Calculated values only: volume per atom and phonon-limited resistivity at 300 K of 6 crystals of space group Pm-3, obtained with the unnamed plane-wave code at the r2SCAN level.

```
crystal  volume per atom (Å³)  resistivity from phonons at 300 K (μΩ cm)
IrW7                    15.79                                         34
TaW7                    16.40                                         22
Ta7Ir                   17.64                                         54
CuPtMo6                 15.06                                         42
IrMo7                   15.56                                         32
W7Mo                    16.10                                         13
```

No clear relation between volume per atom and phonon-limited resistivity at 300 K shows up in this table. Splitting the table, the 3 crystals that contain molybdenum give a mean volume per atom of 15.57 Å³, and the remaining ones 16.61 Å³.